The table lists the Poisson's ratio, transverse speed of sound, minimum direct gap and longitudinal speed of sound of 11 crystals of space group P2/m, which we calculate with PBEsol in VASP.

```
crystal      Poisson's ratio  transverse speed of sound (km/s)  minimum direct gap (eV)  longitudinal speed of sound (km/s)
Y2ScAlN4                0.24                               4.7                     0.15                                 8.1
Mg4TiSnO8               0.24                               4.6                     2.82                                 7.8
Y2Sc2AlInN6             0.25                               4.4                     0.85                                 7.8
Mg4GaCuO6               0.26                               4.2                     0.85                                 7.4
Sc2InBN4                0.27                               3.7                     1.17                                 6.5
Mg4ZnCdO6               0.27                               4.1                     2.53                                 7.3
MgScSe2I                0.32                               1.7                     1.17                                 3.3
ScAlCu2O4               0.33                               3.5                     2.06                                 7.1
AlInCu2O4               0.34                               3.1                     1.16                                 6.2
YGa2InN4                0.34                               2.7                     0.28                                 5.6
ScInAg2S4               0.40                               1.5                     1.32                                 3.8
```

We find no clear link between minimum direct gap and transverse speed of sound here. Among the crystals that contain yttrium, 3 in all, the mean minimum direct gap is 0.43 eV. For the rest it is 1.64 eV.